For 11 crystals of four elements I give here the density and mean nearest-neighbour distance. The values come from my own calculations with MACE-MPA-0+D3(BJ), run in MACE. The column of mean atomic mass needs no calculation, since the formula fixes it.

```
crystal      structure  density (g/cm³)  mean nearest-neighbour distance (Å)  mean atomic mass (u)
RbKCa2F6         Fm-3m              2.9                                2.426                    32
YSc2In2N5         R-3m              6.4                                2.308                    48
CdBiS2Br          C2/m              6.2                                2.661                    93
MgCd3Te2Se2         Pm              5.1                                2.671                    97
MgAl4CdO8        F-43m              4.4                                1.943                    27
Na4IrRuO6           C2              5.9                                2.121                    40
WMoSe2S2         P-6m2              7.2                                2.475                    84
LuYAl2O6         I-42m              6.9                                1.954                    41
HfTi2GeO8         Imm2              6.1                                1.934                    40
KLaZr2O6          Pmm2              5.2                                2.193                    46
CsLiTa2O6         Amm2              7.4                                2.028                    60
```

No crystal here exceeds the mean nearest-neighbour distance of MgCd3Te2Se2, which is 2.671 Å, and none falls below that of HfTi2GeO8, which is 1.934 Å. A larger mean nearest-neighbour distance mostly goes with a higher mean atomic mass in this table. The tendency does not hold for RbKCa2F6 and CsLiTa2O6: with 2.426 Å the mean nearest-neighbour distance of RbKCa2F6 is larger than the 2.028 Å of CsLiTa2O6, while the mean atomic mass of RbKCa2F6, 32 u, is lower than that of CsLiTa2O6, 60 u.